### Maximum atomic spin moment, outward shift of the neighbours and maximum shift of a host atom of hydrogen vacancies in crystals that contain hydrogen

Below are maximum atomic spin moment, outward shift of the neighbours and maximum shift of a host atom of 7 hydrogen vacancies in crystals that contain hydrogen. All values come from PBE calculations in GPAW 26.7.0.

```
crystal	crystal structure	defect	max. spin moment of an atom (μB)	mean outward shift of neighbours (Å)	max. shift of a host atom (Å)
CsHF2	I4/mcm	H vacancy, cell of 31 atoms	0.37	-0.14	0.14
AlH3	Fd-3m	H vacancy, cell of 63 atoms	0.08	-0.04	0.09
K2PtH6	Fm-3m	H vacancy, cell of 35 atoms	0.29	0.02	0.03
LiH	rock salt	H vacancy, cell of 53 atoms	0.02	0.05	0.05
CsH	CsCl type	H vacancy, cell of 31 atoms	0.01	0.06	0.06
CaCdH4O4	–	H vacancy (site 1 of 2), sheet, cell of 19 atoms	0.45	0.08	0.18
LiHS	Pcca	H vacancy (site 2 of 2), cell of 47 atoms	0.41	0.17	0.17
```

The H vacancy in CaCdH4O4 has the largest maximum atomic spin moment in the table, 0.45 μB. The smallest maximum atomic spin moment, 0.01 μB, belongs to the H vacancy in CsH. The maximum shift of a host atom and the maximum atomic spin moment largely follow each other: a larger maximum shift of a host atom usually comes with a larger maximum atomic spin moment. Against this tendency, the H vacancy in CsH has a larger maximum shift of a host atom than the H vacancy in K2PtH6 (0.06 Å against 0.03 Å) and still a smaller maximum atomic spin moment (0.01 μB against 0.29 μB).